Calculations with PBE in VASP 6.6.1 yielded the outward shift of the neighbours, maximum shift of a host atom and defect formation energy of 13 point defects in crystals that contain oxygen, which are listed below.

\begin{tabular}{lrrrrr}
\hline
crystal & crystal structure & defect & mean outward shift of neighbours (Å) & max. shift of a host atom (Å) & defect formation energy (eV) \\
\hline
MgHfTa2O8 & P2 & Ta vacancy (site 1 of 2), cell of 23 atoms & 0.2 & 0.361 & 17.6 \\
TaCrO4 & Cmmm & Ta-on-Cr antisite, −3\% biaxial strain in the (001) plane, cell of 24 atoms & 0.0 & 0.102 & -0.6 \\
K3Ta2NbO9 & P-3m1 & O vacancy (next to 2 Ta), cell of 29 atoms & 0.2 & 0.191 & 5.5 \\
TaNbO5 & Pm & Nb vacancy, cell of 27 atoms & 0.3 & 1.408 & 15.0 \\
SrTiO3 & cubic perovskite & Ti vacancy, cell of 39 atoms & 0.1 & 0.125 & 14.5 \\
Li2NiW2O8 & P-1 & O vacancy (next to 2 Li, 1 Ni and 1 W), cell of 25 atoms & 0.1 & 0.278 & 4.6 \\
Cu2O & Cmme & Cu vacancy (site 2 of 2), +2.4\% biaxial strain in the (110) plane, cell of 23 atoms & 0.0 & 0.066 & -0.1 \\
ZnBe3O4 & Amm2 & Be-on-Zn antisite, cell of 32 atoms & -0.2 & 0.248 & -3.0 \\
Ti2SnPb3O9 & Cmm2 & O vacancy (next to 2 Ti), cell of 29 atoms & 0.2 & 0.293 & 4.7 \\
TaInO4 & P2/c & O vacancy (next to 1 Ta), cell of 23 atoms & 0.3 & 0.611 & 4.6 \\
Ba2TiNbO6 & P4/mmm & Ba vacancy, cell of 39 atoms & 0.0 & 0.220 & 3.3 \\
Hf3GeO8 & P-43m & O vacancy (4-fold site), cell of 23 atoms & -0.3 & 0.328 & 4.1 \\
YAuO2 & P6\_3/mmc & Y-on-Au antisite, −1.5\% biaxial strain in the (0001) plane, cell of 32 atoms & 0.1 & 0.170 & -2.4 \\
\hline
\end{tabular}

The defect formation energy is highest for the Ta vacancy in MgHfTa2O8 (17.6 eV) and lowest for the Be-on-Zn antisite in ZnBe3O4 (-3.0 eV). The outward shift of the neighbours tends to be larger where the defect formation energy is higher, although the trend is not strict. Not all crystals follow this pattern. The defect formation energy is higher for the O vacancy in Hf3GeO8 (4.1 eV) than for the Y-on-Au antisite in YAuO2 (-2.4 eV), whereas the outward shift of the neighbours of the O vacancy in Hf3GeO8 (-0.3 Å) is smaller than that of the Y-on-Au antisite in YAuO2 (0.1 Å).

Only neutral defects are treated, and their energies are referenced to the pure elements, with which atoms are exchanged.